For each of 20 crystals of space group R3m, the following table gives the formation energy, shear modulus and longitudinal speed of sound as calculated with MACE-MPA-0 in MACE 0.3.16.

```
crystal      formation energy (eV/atom)  shear modulus (GPa)  longitudinal speed of sound (km/s)
Ti2NbVN4                        -1.3792               124.05                                 8.1
Ti5AlRuC3                       -0.7216                86.44                                 7.4
Zr2Hf3CN4                       -1.6522               150.49                                 6.5
CoNiSi2Ge2                      -0.2898                49.29                                 5.8
HfTiNb2Si4                      -0.3832                64.07                                 5.7
ZnAlPSe                         -0.6476                32.57                                 5.6
HfNbSiC                         -0.6200                65.84                                 5.4
MgCdO2                          -1.9062                31.37                                 5.3
Ga2CS                           -0.0095                41.41                                 5.2
Cu4PbP10                        -0.0992                26.36                                 5.0
Al2SbAs                         -0.2919                27.75                                 5.0
Al2In5As5P2                     -0.2882                24.88                                 4.5
YSc2Al2Sb5                      -0.4955                28.57                                 4.2
MgSnSeC                          0.2777                16.67                                 4.2
AlInSbN                         -0.0666                20.34                                 4.1
Zn5Te4S                         -0.5176                20.54                                 3.8
Li4ZnRh2Pb                      -0.3020                23.70                                 3.8
Ga2In3Sb5                       -0.1223                19.99                                 3.6
SiSn2Pb                          0.2149                11.23                                 3.0
VTl3SeS3                        -0.6027                10.14                                 2.5
```

Across the table, the longitudinal speed of sound ranges from 2.5 km/s for VTl3SeS3 to 8.1 km/s for Ti2NbVN4. There is a general tendency for the longitudinal speed of sound to be higher where the shear modulus is higher. An exception is Zn5Te4S: its shear modulus (20.54 GPa) is higher than that of MgSnSeC (16.67 GPa), yet its longitudinal speed of sound, 3.8 km/s, is lower than that of MgSnSeC (4.2 km/s). On average, crystals that contain titanium (3 of them) show a longitudinal speed of sound of 7.1 km/s, and the others one of 4.6 km/s.